Table of band gaps for crystals that contain lead

Below are 10 crystals that contain lead. Their band gaps were computed at the PBEsol level with GPAW. The crystal structures were relaxed beforehand with PBE. One column is not a calculated result. The mean atomic mass follows from the formula of each crystal.

```
crystal             band gap (eV)  mean atomic mass (u)
BaZr2PbO6 (Pmm2)            3.248                    62
SrHf2PbO6 (P4/mmm)          3.072                    75
SrZr2PbO6 (P4/mmm)          2.963                    57
TiSnPb2O6 (I4/m)            2.071                    68
SrTi2PbO6 (P4/mmm)          1.848                    49
GeSnPb4 (P4/mmm)            0.000                   170
Si5GePb2 (Cmm2)             0.000                    78
Cu2PbPN (P4/mmm)            0.000                    76
Mn2Al2GaPb (P4mm)           0.000                    73
RhPb2 (I4/mcm)              0.000                   172
```

Take SrTi2PbO6 1.848 eV, SrZr2PbO6 2.963 eV, SrHf2PbO6 3.072 eV. From one member to the next, a single element is replaced by the one below it in its group. Each step increases the band gap. Next we compare the mean atomic mass with the band gap. Crystals with a higher mean atomic mass mostly have a smaller band gap. An exception to the trend: SrHf2PbO6 has a higher mean atomic mass than SrTi2PbO6 (75 u against 49 u), but a larger band gap (3.072 eV against 1.848 eV). Take SrHf2PbO6 (mean atomic mass 75 u) and Cu2PbPN (mean atomic mass 76 u). These values are close. The band gaps, 3.072 eV and 0.000 eV, are not.